# Computed maximum shift of a host atom, outward shift of the neighbours and gap between filled and empty levels for selenium vacancies

Calculations with PBE, performed in GPAW, provide the maximum shift of a host atom, outward shift of the neighbours and gap between filled and empty levels of the 8 selenium vacancies shown below.

```
crystal,crystal structure,defect,max. shift of a host atom (Å),mean outward shift of neighbours (Å),gap between filled and empty levels (eV)
PtSe2,–,"Se vacancy, sheet, cell of 35 atoms",0.067,-0.011,0.627
Bi2Se3,–,"Se vacancy (3-fold site), sheet, cell of 34 atoms",0.123,-0.068,0.494
GeSb2Te2Se2,–,"Se vacancy (6-fold site), sheet, cell of 27 atoms",0.162,-0.014,0.256
Mn6TeSe5,R32,"Se vacancy (site 2 of 2), cell of 23 atoms",0.235,0.212,0.000
CdPbSeS,R3m,"Se vacancy, cell of 27 atoms",0.360,-0.077,0.506
BaPbSeS,R3m,"Se vacancy, cell of 27 atoms",0.374,-0.087,1.077
Bi3SbTe3Se3,–,"Se vacancy (next to 3 Bi), sheet, cell of 19 atoms",0.425,-0.073,0.444
Zn2SeS,P-4m2,"Se vacancy, −1% biaxial strain in the (001) plane, cell of 31 atoms",0.696,-0.149,1.705
```

- At 1.705 eV, the Se vacancy in Zn2SeS has the largest gap between filled and empty levels in the table, and the Se vacancy in Mn6TeSe5, at 0.000 eV, has the smallest.
- As a rule, though with some exceptions, the outward shift of the neighbours is smaller for crystals whose gap between filled and empty levels is larger.
- Compared with the Se vacancy in Bi3SbTe3Se3, the Se vacancy in PtSe2 has a larger gap between filled and empty levels (0.627 eV versus 0.444 eV) but a larger outward shift of the neighbours (-0.011 Å versus -0.073 Å), contrary to the general pattern.
- Separating the 3 crystals that contain sulfur from the rest gives mean gap between filled and empty levels values of 1.096 eV and 0.364 eV respectively.